# The ionisation energy, minimum direct gap and mean nearest-neighbour distance of films with (100) faces

We look at 15 films with (100) faces in this table. The columns hold the ionisation energy, minimum direct gap and mean nearest-neighbour distance. Every value was calculated with GPAW 26.7.0 using PBEsol.

| crystal | crystal structure | film | ionisation energy (eV) | minimum direct gap (eV) | mean nearest-neighbour distance (Å) |
|---|---|---|---|---|---|
| RbLiS(100) | P4/nmm | 8.7 Å | 3.7 | 2.3 | 2.6651 |
| Ag2S(100) | Cmcm | 9.3 Å | 5.6 | 1.6 | 2.4151 |
| RbGeCl3(100) | P2_1/m | 21.9 Å | 5.8 | 3.6 | 2.5221 |
| Cd3Te2Se(100) | Imm2 | 4.5 Å | 5.5 | 2.0 | 2.6273 |
| TaAlO4(100) | C2/m | 5.8 Å | 7.7 | 4.4 | 1.8466 |
| CuAgS(100) | Cmcm | 5.9 Å | 5.5 | 1.6 | 2.2610 |
| Al2InAsP2(100) | Imm2 | 6.0 Å | 5.4 | 0.7 | 2.3953 |
| SrCa2F6(100) | I4/mmm | 7.8 Å | 6.7 | 5.7 | 2.3066 |
| In2Te5(100) | I4/m | 12.0 Å | 5.4 | 1.0 | 2.7991 |
| Cd2SeS(100) | Pmn2_1 | 8.4 Å | 5.8 | 1.5 | 2.5009 |
| SiO2(100) | Pna2_1 | 5.1 Å | 8.4 | 5.7 | 1.6315 |
| In3SbP2(100) | I-4m2 | 8.6 Å | 4.7 | 0.7 | 2.5760 |
| GaInSe2(100) | Pmn2_1 | 7.9 Å | 5.4 | 1.0 | 2.5416 |
| Al2InP3(100) | I-4m2 | 5.9 Å | 5.5 | 0.6 | 2.3904 |
| GaInTe5(100) | I-4 | 11.9 Å | 5.4 | 1.0 | 2.6926 |

A rough rule holds in this set. A larger mean nearest-neighbour distance tends to come with a lower ionisation energy. Treat it as a tendency only. Here is a case that breaks the rule. RbGeCl3(100) has a mean nearest-neighbour distance of 2.5221 Å, CuAgS(100) one of 2.2610 Å. So the mean nearest-neighbour distance is larger for RbGeCl3(100). Its ionisation energy is 5.8 eV, though, and that is higher than 5.5 eV for CuAgS(100). For In2Te5(100) the mean nearest-neighbour distance is 2.7991 Å. No crystal in the table goes above that. For SiO2(100) it is 1.6315 Å, and none goes below.